Below are calculated band gap and mean nearest-neighbour distance for 10 crystals of four elements. Method: r2SCAN, program: VASP 6.6.1. Mean atomic mass comes from the formula alone, not from the calculations.

| crystal | structure | mean atomic mass (u) | band gap (eV) | mean nearest-neighbour distance (Å) |
|---|---|---|---|---|
| In3SbAsP | Pm | 95.4 | 0.00 | 2.629 |
| ZrHf3C3O | Pmmm | 84.8 | 0.00 | 2.279 |
| Zr2HfCN2 | P-3m1 | 66.8 | 0.00 | 2.267 |
| NbMoSi2Ge2 | F222 | 65.0 | 0.00 | 2.558 |
| LiMgPdSn | P4/nmm | 64.1 | 0.00 | 2.767 |
| Sc4InBAs6 | P3m1 | 62.9 | 0.18 | 2.518 |
| Sr2GaOsO6 | Fm-3m | 53.1 | 0.72 | 2.125 |
| SrTiRu2O6 | P4/mmm | 43.4 | 0.00 | 2.074 |
| Sc2InCuO4 | P-6m2 | 41.5 | 0.00 | 2.028 |
| TiSi2GeO8 | P3m1 | 25.4 | 4.91 | 1.661 |

- As a rule, though with exceptions, the mean nearest-neighbour distance is larger where the mean atomic mass is higher.
- ZrHf3C3O and LiMgPdSn go against this. ZrHf3C3O has the higher mean atomic mass of the two (84.8 u against 64.1 u), yet its mean nearest-neighbour distance is smaller: 2.279 Å against 2.767 Å.
- LiMgPdSn has the largest mean nearest-neighbour distance in the table at 2.767 Å, and TiSi2GeO8 the smallest at 1.661 Å.